**Surface energy and mean nearest-neighbour distance calculated for films with (10-10) faces**

The table below gives the surface energy and mean nearest-neighbour distance of 10 films with (10-10) faces. All values were obtained from PET-OMAD-S+D3(BJ) calculations carried out in UPET.

| crystal | crystal structure | film | surface energy (J/m²) | mean nearest-neighbour distance (Å) |
|---|---|---|---|---|
| InAs(10-10) | wurtzite | 11.2 Å | 0.7 | 2.5906 |
| CdS(10-10) | wurtzite | 3.6 Å | 0.5 | 2.4349 |
| GaAs(10-10) | wurtzite | 6.9 Å | 0.8 | 2.3947 |
| ZnS(10-10) | wurtzite | 13.1 Å | 0.7 | 2.2633 |
| SrNiO3(10-10) | P6_3mc | 13.9 Å | 1.0 | 1.9985 |
| Mg2ZnO3(10-10) | P-3m1 | 7.8 Å | 3.2 | 1.9591 |
| ScGaN2(10-10) | R-3m | 4.5 Å | 2.9 | 1.9243 |
| AlInO3(10-10) | P6_3/mmc | 11.3 Å | 1.5 | 1.9070 |
| AlGa5N6(10-10) | P31m | 14.3 Å | 2.3 | 1.8913 |
| GaN(10-10) | wurtzite | 5.5 Å | 2.0 | 1.8441 |

- Values of the mean nearest-neighbour distance range from 1.8441 Å for GaN(10-10) to 2.5906 Å for InAs(10-10).
- The mean nearest-neighbour distance broadly decreases as the surface energy increases across the table.
- Mg2ZnO3(10-10) and GaN(10-10) depart from this pattern: with 3.2 J/m² against 2.0 J/m², Mg2ZnO3(10-10) has the higher surface energy, yet its mean nearest-neighbour distance of 1.9591 Å is larger than the 1.8441 Å found for GaN(10-10).